## Minimum direct gap and effective hole mass of crystals that contain aluminium

The table we put together listed the minimum direct gap and effective hole mass of 16 crystals that contain aluminium, all calculated with revPBE in SIESTA. The structures we used had already been relaxed with PBE, a different method from the one used here.

| crystal | minimum direct gap (eV) | hole mass (mₑ) |
|---|---|---|
| ScAlGa2O6 (R3) | 3.95 | 2.1 |
| LaAl2BiO6 (P-3m1) | 2.55 | 1.9 |
| LaLuAl2O6 (P-3m1) | 3.69 | 1.9 |
| LaYAl2O6 (P-3m1) | 3.69 | 1.7 |
| LaScAl2O6 (P-3m1) | 3.90 | 1.7 |
| AlFe2BiO6 (R3) | 0.84 | 1.5 |
| CaHfAl2O6 (Imm2) | 4.22 | 1.2 |
| BaHfAl2O6 (Imm2) | 3.93 | 1.2 |
| Zn2Al2O5 (P6_3/mmc) | 2.19 | 1.2 |
| CaAl4PbSe8 (P422) | 2.75 | 1.1 |
| Sc2AlIn2N5 (R3m) | 2.10 | 0.7 |
| AlGaInN3 (Cm) | 1.30 | 0.5 |
| Sc2AlN3 (C2/m) | 1.01 | 0.4 |
| Al4SbAsP2 (R3m) | 0.71 | 0.3 |
| Al4GaAs2P3 (Imm2) | 1.56 | 0.3 |
| Al4InSb5 (R3m) | 0.81 | 0.2 |

On the whole, minimum direct gap and effective hole mass moved together here. Where the minimum direct gap was larger, the effective hole mass was mostly larger. Take CaHfAl2O6 and LaAl2BiO6. CaHfAl2O6 had a larger minimum direct gap (4.22 eV vs. 2.55 eV) but a smaller effective hole mass (1.2 mₑ vs. 1.9 mₑ), which went against the trend.

ScAlGa2O6 stood out with the largest effective hole mass of the set, 2.1 mₑ, and Al4InSb5 with the smallest effective hole mass, 0.2 mₑ. When we split the table, the 9 crystals that contain oxygen averaged an effective hole mass of 1.6 mₑ and the rest one of 0.5 mₑ.